### Reading a table of Poisson's ratio, transverse speed of sound and maximum zone-centre phonon frequency without LO shift for crystals of space group Cm

Here we look at 9 crystals of space group Cm. For each one, the Poisson's ratio, transverse speed of sound and maximum zone-centre phonon frequency without LO shift were computed with SevenNet-0+D3(BJ), using SevenNet, and the results are collected in the table.

```
crystal      Poisson's ratio  transverse speed of sound (km/s)  max. phonon at Γ, no LO shift (cm⁻¹)
Mn2Cd2Te3Se            0.413                               1.2                                   220
Sc2Cd3SnO8             0.391                               2.0                                   662
La2SiGeO7              0.369                               2.5                                   939
ScGa2InO6              0.365                               2.5                                   691
MgZrTa2O8              0.352                               2.2                                   941
AlGaSe3                0.349                               2.0                                   385
In2SiGeO7              0.339                               3.0                                  1047
Lu2AlGaO6              0.330                               2.8                                   752
Si4SN4O                0.238                               5.1                                  1006
```

- Of all the crystals listed, In2SiGeO7 has the highest maximum zone-centre phonon frequency without LO shift and Mn2Cd2Te3Se the lowest maximum zone-centre phonon frequency without LO shift, with 1047 cm⁻¹ and 220 cm⁻¹.
- Sort the rows by maximum zone-centre phonon frequency without LO shift and the transverse speed of sound mostly climbs along with it, so a higher maximum zone-centre phonon frequency without LO shift usually means a higher transverse speed of sound.
- MgZrTa2O8 and Lu2AlGaO6 run against this tendency. MgZrTa2O8 has the higher maximum zone-centre phonon frequency without LO shift of the two (941 cm⁻¹ and 752 cm⁻¹), while its transverse speed of sound is lower (2.2 km/s and 2.8 km/s).
- Splitting the table helps here. Crystals that contain silicon, 3 in all, average 997 cm⁻¹ in maximum zone-centre phonon frequency without LO shift, and the rest average 608 cm⁻¹.